Calculations with PBEsol in VASP have now been completed for 17 crystals of space group R3m that contain antimony, and the table presents the resulting formation energy, volume per atom and density of states near the Fermi level. The mean atomic mass is included for reference. It is obtained from the formula and does not depend on the calculations.

| crystal | formation energy (eV/atom) | volume per atom (Å³) | DOS within 0.2 eV of the Fermi level (states/eV per atom) | mean atomic mass (u) |
|---|---|---|---|---|
| SbTe3 | 0.052 | 30.2 | 0.64 | 126.1 |
| AuSbTe2 | -0.075 | 26.4 | 0.57 | 143.5 |
| Mn2CdPdSb2 | 0.166 | 21.4 | 0.52 | 95.4 |
| GaSbAsN | 0.150 | 19.6 | 0.43 | 70.1 |
| InSbSe3 | -0.043 | 24.3 | 0.41 | 94.7 |
| AlNi2AuSb2 | -0.259 | 17.5 | 0.40 | 97.5 |
| AlGa3SbP5 | -0.210 | 21.8 | 0.34 | 51.3 |
| AuSbTeSe | -0.073 | 24.3 | 0.33 | 131.3 |
| HgGeSb2 | 0.160 | 31.6 | 0.33 | 129.2 |
| CoRuSi2Sb2 | -0.128 | 17.1 | 0.31 | 76.6 |
| Ga2Sb3P5 | 0.066 | 25.1 | 0.28 | 66.0 |
| Ga4InSbN4 | -0.226 | 15.0 | 0.11 | 57.1 |
| SrLi3AuSb2 | -0.727 | 21.8 | 0.08 | 78.4 |
| GaBSb2 | 0.297 | 23.0 | 0.07 | 81.0 |
| GaIn3Sb4 | -0.072 | 33.1 | 0.04 | 112.7 |
| Ga2In3Sb4As | -0.099 | 31.0 | 0.04 | 104.6 |
| Ga2In2Sb3As | -0.117 | 30.0 | 0.03 | 101.2 |

The table shows a tendency for volume per atom and mean atomic mass to increase together, though not without exceptions. One departure from the trend concerns Ga2Sb3P5 and AlNi2AuSb2. With a volume per atom of 25.1 Å³, Ga2Sb3P5 lies above AlNi2AuSb2 at 17.5 Å³, but its mean atomic mass, 66.0 u, is lower than that of AlNi2AuSb2, 97.5 u.